## Computed values of longitudinal speed of sound, density and Poisson's ratio for crystals of space group Pm-3m

Calculated values of longitudinal speed of sound, density and Poisson's ratio are given below for 10 crystals of space group Pm-3m. All were obtained with PBE using VASP 6.6.1.

| crystal | longitudinal speed of sound (km/s) | density (g/cm³) | Poisson's ratio |
|---|---|---|---|
| Ti4CN3 | 10.19 | 5.24 | 0.199 |
| V4CN3 | 9.45 | 6.08 | 0.269 |
| Ce3ZrO8 | 6.50 | 6.82 | 0.323 |
| Hf3CrN4 | 6.26 | 11.89 | 0.240 |
| Ca3SnO | 5.58 | 3.71 | 0.174 |
| Sn4As3P | 4.20 | 6.35 | 0.277 |
| Ba4SeS3 | 4.03 | 4.40 | 0.255 |
| Sn3PbTe4 | 3.39 | 6.66 | 0.234 |
| SnPb3Te4 | 3.13 | 7.48 | 0.244 |
| Rb8Se3S | 2.77 | 3.03 | 0.292 |

For these crystals, the longitudinal speed of sound cannot be judged from the density, as no clear trend is seen. The density ranges from 3.03 g/cm³ for Rb8Se3S to 11.89 g/cm³ for Hf3CrN4.